Tblite 0.8.0 was used with GFN1-xTB for all entries. The table holds bulk modulus and maximum zone-centre phonon frequency without LO shift. It covers 11 crystals of space group P-4m2.

| crystal | bulk modulus (GPa) | max. phonon at Γ, no LO shift (cm⁻¹) |
|---|---|---|
| SiGeSn2 | 66 | 339.1 |
| NbSi3C4 | 170 | 754.6 |
| Ge3C | 96 | 441.7 |
| Al4AsP3 | 70 | 420.5 |
| Al3AsP2 | 69 | 424.6 |
| Si2GeC | 125 | 490.7 |
| In6AsP5 | 65 | 354.2 |
| Al6AsP5 | 69 | 425.8 |
| In3AsP2 | 63 | 349.3 |
| Be4Te3Se | 86 | 665.1 |
| GeSnC14 | 370 | 1298.6 |

The maximum zone-centre phonon frequency without LO shift tends to follow the bulk modulus. Crystals whose bulk modulus is higher mostly have a maximum zone-centre phonon frequency without LO shift that is higher. Not every pair fits. Al4AsP3 has the higher bulk modulus, 70 GPa compared with 69 GPa for Al6AsP5. Its maximum zone-centre phonon frequency without LO shift, 420.5 cm⁻¹, is lower than the 425.8 cm⁻¹ of Al6AsP5. Group the crystals by whether they contain carbon. The 4 that do average 190 GPa in bulk modulus. The others average 70 GPa. The top value of the bulk modulus belongs to GeSnC14: 370 GPa. The bottom value belongs to In3AsP2: 63 GPa.